For 7 point defects in crystals that contain hafnium, the table reports maximum gap near the Fermi level and maximum atomic spin moment as obtained from calculations with LDA. These calculations were carried out in VASP 6.6.1. All calculations start from structures that had been relaxed with PBEsol.

| crystal | crystal structure | defect | max. gap near the Fermi level (eV) | max. spin moment of an atom (μB) |
|---|---|---|---|---|
| HfSi3O8 | C2/m | 12.5% N | 2.084 | 0.57 |
| ZrHf3O8 | P-4m2 | Hf vacancy (site 2 of 2), cell of 47 atoms | 3.558 | 0.50 |
| HfTi3O8 | Cm | N-doped, cell of 36 atoms | 2.073 | 0.41 |
| HfSiO4 | I4_1/amd | Au-doped, cell of 48 atoms | 3.656 | 0.32 |
| ThHfSi2O8 | I-4m2 | P-doped, cell of 36 atoms | 1.823 | 0.30 |
| ZrHfN2Cl2 | – | Hf vacancy, sheet, cell of 23 atoms | 1.873 | 0.28 |
| HfSeS | – | Se vacancy (site 1 of 3), sheet, cell of 26 atoms | 0.861 | 0.00 |

HfSi3O8 with 12.5% N shows the largest maximum atomic spin moment in the table, with 0.57 μB. The Se vacancy in HfSeS lies at the other end, with 0.00 μB. In most cases, a larger maximum atomic spin moment goes with a larger maximum gap near the Fermi level. HfSi3O8 with 12.5% N runs against this tendency when compared with Au-doped HfSiO4. Its maximum atomic spin moment is larger, with 0.57 μB as opposed to 0.32 μB. Its maximum gap near the Fermi level, however, is smaller, with 2.084 eV as opposed to 3.656 eV.